Calculated distance to the site's neighbours, change in volume per atom and maximum gap near the Fermi level for point defects in crystals that contain oxygen

This brief covers 11 point defects in crystals that contain oxygen. Their distance to the site's neighbours, change in volume per atom and maximum gap near the Fermi level were calculated with vdW-DF3-opt1, run in Quantum ESPRESSO.

```
crystal,crystal structure,defect,mean distance to neighbours (Å),change in volume (%),max. gap near the Fermi level (eV)
GaInO3,P6_3/mmc,25% Pb,2.310,3.04,0.4
In2O3,R-3c,"Bi-doped, cell of 40 atoms",2.332,1.69,1.0
PbO,P4/nmm,"Ge-doped, cell of 32 atoms",2.067,-2.03,1.1
GeO2,P4_2/mnm,"Ta-doped, cell of 48 atoms",1.980,2.84,1.3
InGaZnO4,R3m,"Se-doped, cell of 28 atoms",2.168,0.59,1.7
CaMoO4,I4_1/a,"Se-doped, cell of 24 atoms",2.281,7.90,1.8
SrTiO3,I4/mcm,"Mg-doped, cell of 40 atoms",2.702,-1.66,2.2
TiO2,I4_1/amd,"Sc-doped, cell of 30 atoms",2.060,1.68,2.3
HfO2,P4_2/nmc,"Te-doped, cell of 48 atoms",2.167,0.91,3.6
MgO,rock salt,"Y-doped, cell of 54 atoms",2.209,4.13,4.4
ZrSiO4,I4_1/amd,"Hf-doped, cell of 48 atoms",2.190,-0.20,4.7
```

No clear link between the distance to the site's neighbours and the maximum gap near the Fermi level appears in these data. Values of maximum gap near the Fermi level range from 0.4 eV for GaInO3 with 25% Pb to 4.7 eV for Hf-doped ZrSiO4.